**Films that contain hafnium compared by work function and surface energy**

Values for work function and surface energy of 7 films that contain hafnium come from PBEsol calculations run in the unnamed code.

```
crystal           crystal structure    film  work function (eV)  surface energy (J/m²)
HfN(10-10)                NiAs type  13.5 Å               3.796                   2.40
HfTiNbN3(11-20)                P3m1   9.3 Å               3.283                   2.70
Hf2Ta3(001)                    C2/m  11.6 Å               3.456                   2.30
Hf2TiN3(100)                 P2_1/m  10.8 Å               3.973                   2.86
HfCu2P2(10-11)                P-3m1   8.6 Å               5.256                   1.85
Hf2NbVN4(010)                    Cm   7.8 Å               3.671                   2.76
Hf2Ti2C3N(11-20)               R-3m   4.7 Å               3.781                   3.67
```

The surface energy ranges from 1.85 J/m² for HfCu2P2(10-11) to 3.67 J/m² for Hf2Ti2C3N(11-20). Sorting by the work function does not sort the surface energy in any clear way. Mean surface energy: 3.08 J/m² for the 3 crystals that contain titanium, 2.33 J/m² for the others.